### Calculated mean nearest-neighbour distance, density of states near the Fermi level and density for crystals that contain germanium

This table collects calculated mean nearest-neighbour distance, density of states near the Fermi level and density for 12 crystals that contain germanium, obtained with PBEsol in VASP. The mean atomic mass is taken from the formula, so it is not an output of the calculations.

```json
[
  {"crystal": "IrSiGe", "structure": "P6_3/mmc", "mean atomic mass (u)": 97.6, "mean nearest-neighbour distance (Å)": 2.5785, "DOS within 0.2 eV of the Fermi level (states/eV per atom)": 0.756, "density (g/cm³)": 11.0},
  {"crystal": "ZrNb3Si2Ge2", "structure": "Pmm2", "mean atomic mass (u)": 71.4, "mean nearest-neighbour distance (Å)": 2.6319, "DOS within 0.2 eV of the Fermi level (states/eV per atom)": 0.547, "density (g/cm³)": 7.2},
  {"crystal": "Ti3CoPd2Ge3", "structure": "Amm2", "mean atomic mass (u)": 70.4, "mean nearest-neighbour distance (Å)": 2.4647, "DOS within 0.2 eV of the Fermi level (states/eV per atom)": 0.821, "density (g/cm³)": 8.0},
  {"crystal": "Pd3IrSi3Ge", "structure": "Pm", "mean atomic mass (u)": 83.5, "mean nearest-neighbour distance (Å)": 2.4188, "DOS within 0.2 eV of the Fermi level (states/eV per atom)": 0.233, "density (g/cm³)": 9.4},
  {"crystal": "GeSn6C", "structure": "Pm", "mean atomic mass (u)": 99.6, "mean nearest-neighbour distance (Å)": 2.4310, "DOS within 0.2 eV of the Fermi level (states/eV per atom)": 0.249, "density (g/cm³)": 6.0},
  {"crystal": "CaIn2SiGe", "structure": "I4mm", "mean atomic mass (u)": 74.1, "mean nearest-neighbour distance (Å)": 2.7651, "DOS within 0.2 eV of the Fermi level (states/eV per atom)": 0.417, "density (g/cm³)": 5.2},
  {"crystal": "Si2Ge3Sn3", "structure": "P3m1", "mean atomic mass (u)": 78.8, "mean nearest-neighbour distance (Å)": 2.5302, "DOS within 0.2 eV of the Fermi level (states/eV per atom)": 0.078, "density (g/cm³)": 5.0},
  {"crystal": "Si2GeSnN4", "structure": "I-4", "mean atomic mass (u)": 37.9, "mean nearest-neighbour distance (Å)": 1.9248, "DOS within 0.2 eV of the Fermi level (states/eV per atom)": 0.128, "density (g/cm³)": 5.0},
  {"crystal": "Ni2Ge", "structure": "P6_3/mmc", "mean atomic mass (u)": 63.3, "mean nearest-neighbour distance (Å)": 2.3651, "DOS within 0.2 eV of the Fermi level (states/eV per atom)": 0.597, "density (g/cm³)": 9.2},
  {"crystal": "VCoGe", "structure": "P6_3/mmc", "mean atomic mass (u)": 60.8, "mean nearest-neighbour distance (Å)": 2.4087, "DOS within 0.2 eV of the Fermi level (states/eV per atom)": 1.020, "density (g/cm³)": 8.4},
  {"crystal": "AuGe2", "structure": "fluorite", "mean atomic mass (u)": 114.1, "mean nearest-neighbour distance (Å)": 2.6843, "DOS within 0.2 eV of the Fermi level (states/eV per atom)": 0.520, "density (g/cm³)": 9.5},
  {"crystal": "Ni2SiGe", "structure": "P2_1", "mean atomic mass (u)": 54.5, "mean nearest-neighbour distance (Å)": 2.3618, "DOS within 0.2 eV of the Fermi level (states/eV per atom)": 0.366, "density (g/cm³)": 7.6}
]
```

- The mean nearest-neighbour distance and the mean atomic mass tend to rise together: a larger mean nearest-neighbour distance usually goes with a higher mean atomic mass.
- ZrNb3Si2Ge2 and GeSn6C break the pattern. The mean nearest-neighbour distance is 2.6319 Å for ZrNb3Si2Ge2 and 2.4310 Å for GeSn6C, yet the mean atomic mass of ZrNb3Si2Ge2, 71.4 u, is lower than the 99.6 u of GeSn6C.
- The tendency also fails for CaIn2SiGe and IrSiGe. Although CaIn2SiGe has the larger mean nearest-neighbour distance, 2.7651 Å against 2.5785 Å for IrSiGe, its mean atomic mass of 74.1 u is lower than that of IrSiGe, which is 97.6 u.
- A similar mean nearest-neighbour distance does not mean a similar mean atomic mass here: GeSn6C and VCoGe have 2.4310 Å and 2.4087 Å, but 99.6 u and 60.8 u.

Some of the crystals considered here exist only on paper, and the calculations do not show whether all of them can be made.